Crystals of space group F-43m that contain cobalt: density, formation energy and mean nearest-neighbour distance

For 11 crystals of space group F-43m that contain cobalt, the density, formation energy and mean nearest-neighbour distance below were calculated with r2SCAN in GPAW 26.7.0. The formula alone fixes the mean atomic mass, so it is not a result of the calculations.

| crystal | density (g/cm³) | formation energy (eV/atom) | mean nearest-neighbour distance (Å) | mean atomic mass (u) |
|---|---|---|---|---|
| NaYCo4O8 | 5.4 | -1.769 | 1.9544 | 34 |
| NaLaCo4O8 | 5.7 | -1.707 | 1.9761 | 38 |
| Mn2AlCo | 6.3 | -0.235 | 2.5633 | 49 |
| NaLuCo4O8 | 6.4 | -1.769 | 1.9480 | 40 |
| BaCaCoWO6 | 6.8 | -2.504 | 2.1128 | 52 |
| TiAlCo4 | 7.4 | -0.135 | 2.4363 | 52 |
| TiNbCo4 | 8.2 | -0.145 | 2.5163 | 63 |
| Fe2CoGe | 8.7 | -0.099 | 2.4712 | 61 |
| ZrHfCo4 | 10.5 | -0.177 | 2.5483 | 84 |
| LiCoIrSi | 10.6 | -0.509 | 2.4389 | 72 |
| Fe2CoPb | 11.0 | 0.359 | 2.6453 | 94 |

The largest mean nearest-neighbour distance belongs to Fe2CoPb, at 2.6453 Å, and the smallest mean nearest-neighbour distance to NaLuCo4O8, at 1.9480 Å. Where the mean atomic mass is higher, the mean nearest-neighbour distance tends to be larger as well. The tendency does not hold for LiCoIrSi against Mn2AlCo. With a mean atomic mass of 72 u against 49 u, LiCoIrSi still has a mean nearest-neighbour distance of 2.4389 Å, which is smaller than the 2.5633 Å of Mn2AlCo.